Films with (10-10) faces compared by band gap, electron affinity and ionisation energy

The band gap, electron affinity and ionisation energy listed here for 11 films with (10-10) faces are calculated values (PBEsol, GPAW 26.7.0). All crystal structures had been relaxed with r2SCAN before these calculations.

| crystal | crystal structure | film | band gap (eV) | electron affinity (eV) | ionisation energy (eV) |
|---|---|---|---|---|---|
| BN(10-10) | wurtzite | 4.4 Å | 4.38 | 1.358 | 5.741 |
| CsCdBr3(10-10) | P6_3/mmc | 13.2 Å | 3.01 | 2.807 | 5.813 |
| SiC(10-10) | wurtzite | 13.3 Å, H-capped | 2.57 | 2.211 | 4.779 |
| ZnSe(10-10) | wurtzite | 13.8 Å | 1.60 | 4.103 | 5.700 |
| MgCd5SeS5(10-10) | P31m | 18.6 Å | 1.55 | 4.574 | 6.124 |
| HgSe(10-10) | P3_121 | 13.5 Å | 1.09 | 4.699 | 5.793 |
| ZnHgS2(10-10) | P6_3mc | 6.8 Å | 0.98 | 4.653 | 5.635 |
| Cd3TeSe2(10-10) | P6_3mc | 11.4 Å | 0.91 | 4.472 | 5.387 |
| ZnO(10-10) | wurtzite | 11.4 Å | 0.86 | 4.956 | 5.818 |
| KAlMo2O8(10-10) | P-3m1 | 4.9 Å | 0.40 | 5.867 | 6.271 |
| KBiS2(10-10) | R-3m | 7.2 Å | 0.16 | 4.240 | 4.404 |

In this table, a larger electron affinity usually comes with a smaller band gap. Not every pair fits. Although the electron affinity of HgSe(10-10) is larger than that of KBiS2(10-10) (4.699 eV, 4.240 eV), its band gap, 1.09 eV, is larger than the 0.16 eV of KBiS2(10-10). No crystal in the table exceeds BN(10-10) in band gap (4.38 eV), and none falls below KBiS2(10-10) (0.16 eV).